Here we have 11 crystals that contain oxygen. For each one the table gives the mean nearest-neighbour distance, bulk modulus, Young's modulus and elastic constant C44. These are calculated values, from MACE-MPA-0 runs in MACE.

| crystal | mean nearest-neighbour distance (Å) | bulk modulus (GPa) | Young's modulus (GPa) | C44 (GPa) |
|---|---|---|---|---|
| SrZrAl2O6 (P-3m1) | 1.93 | 148.96 | 137 | 94.83 |
| Y2ScAlO6 (P4/mmm) | 2.05 | 172.10 | 261 | 87.53 |
| MoSO6 (P4/mmm) | 1.71 | 185.57 | 305 | 79.89 |
| Sr3Ru2SnO9 (P4/mmm) | 2.17 | 157.75 | 180 | 68.24 |
| TiNi4PbO8 (F-43m) | 1.98 | 134.54 | 147 | 67.45 |
| MgZrO3 (R-3) | 2.06 | 139.46 | 177 | 63.76 |
| Ba4ScTa2SbO12 (P4/mmm) | 2.20 | 119.31 | 177 | 61.24 |
| TiMn2SnO6 (R3) | 2.03 | 162.94 | 171 | 60.81 |
| BaEu3O4 (Pm-3m) | 2.62 | 77.23 | 127 | 50.74 |
| HfNbPb2O6 (I4mm) | 2.12 | 111.17 | 93 | 20.02 |
| SrNbSeO2 (P4/mmm) | 2.34 | 100.11 | 109 | 14.84 |

The elastic constant C44 and the bulk modulus tend to rise together in this table. A crystal with a higher elastic constant C44 will most often have a higher bulk modulus. A few may break the pattern. The trend does not hold for every pair. Compare TiNi4PbO8 with TiMn2SnO6. The elastic constant C44 of TiNi4PbO8 is 67.45 GPa, that of TiMn2SnO6 is 60.81 GPa. But the bulk modulus of TiNi4PbO8 is lower, at 134.54 GPa against 162.94 GPa. Look at one pair: Ba4ScTa2SbO12 and TiMn2SnO6. The elastic constant C44 hardly differs (61.24 GPa, 60.81 GPa). The bulk modulus differs a good deal (119.31 GPa, 162.94 GPa).

Some of these crystals exist only on paper. Calculations like these do not settle whether they can be made.